Volume per atom, maximum zone-centre phonon frequency without LO shift and formation energy calculated for crystals of space group Cm

The following table contains calculated values of volume per atom, maximum zone-centre phonon frequency without LO shift and formation energy for 11 crystals of space group Cm. The calculations were carried out in UPET with PET-MAD-S 1.6+D3(BJ). Unlike the other values, the mean atomic mass is not a calculated result. It is taken from the formula.

| crystal | volume per atom (Å³) | mean atomic mass (u) | max. phonon at Γ, no LO shift (cm⁻¹) | formation energy (eV/atom) |
|---|---|---|---|---|
| SbAsTe2Se | 28.60 | 106.2 | 207.05 | -0.115 |
| Sb4Te4SeS | 30.18 | 110.8 | 228.55 | -0.178 |
| BiSb3Te4Se2 | 31.42 | 124.3 | 179.20 | -0.253 |
| GaB2AsN2 | 9.93 | 32.4 | 899.79 | -0.268 |
| InSbTe2Se | 30.19 | 114.2 | 188.09 | -0.328 |
| Ga4SbAs2P | 23.19 | 72.7 | 347.37 | -0.370 |
| Al2BAsN4 | 9.36 | 24.5 | 956.84 | -0.672 |
| Cd6TeSe2S3 | 27.51 | 88.0 | 287.94 | -0.747 |
| VInN2Cl2 | 18.95 | 44.1 | 856.11 | -0.778 |
| Ga5InS6 | 22.14 | 54.6 | 374.01 | -0.822 |
| AlB5PN5 | 11.63 | 15.2 | 1411.28 | -1.026 |

Of all crystals in the table, AlB5PN5 has the highest maximum zone-centre phonon frequency without LO shift, 1411.28 cm⁻¹, while BiSb3Te4Se2 has the lowest maximum zone-centre phonon frequency without LO shift, 179.20 cm⁻¹. In general, the maximum zone-centre phonon frequency without LO shift tends to be lower where the mean atomic mass is higher. This is a tendency, not a strict rule. The trend does not hold everywhere. Compared with SbAsTe2Se, Sb4Te4SeS has a higher mean atomic mass (110.8 u against 106.2 u), but its maximum zone-centre phonon frequency without LO shift is higher (228.55 cm⁻¹ against 207.05 cm⁻¹).

It should be kept in mind that such calculations cannot tell whether every crystal listed here can actually be made. Some are known only from calculations.